Crystals that contain iron: maximum atomic spin moments

The table lists the maximum atomic spin moments of 9 crystals that contain iron, calculated with r2SCAN in VASP. Before these calculations, the structures were relaxed with a different method, PBE+U. Mean atomic masses are given for reference. They follow from the chemical formulas and are not results of the calculations.

```
crystal	structure	mean atomic mass (u)	max. spin moment of an atom (μB)
Tl4FeF7	F-43m	84	4.29
MnFe3Sb8O16	C222	52	4.52
VFe3Ag4O8	P1	49	4.14
In4Fe2O9	Pbam	48	4.08
Fe3WO6	P-1	45	3.65
SrGaFeO4	Pnma	40	4.11
Fe6MoO12	P1	33	4.07
MnFeF5	C2/c	29	4.56
NaMnFeF6	P321	28	4.58
```

Of the crystals in the table, NaMnFeF6 has the largest maximum atomic spin moment at 4.58 μB, and Fe3WO6 has the smallest, at 3.65 μB. The maximum atomic spin moment does not follow the mean atomic mass in any clear way for these crystals. Grouping the table shows a mean maximum atomic spin moment of 4.55 μB among the 3 crystals that contain manganese and of 4.06 μB among the remainder.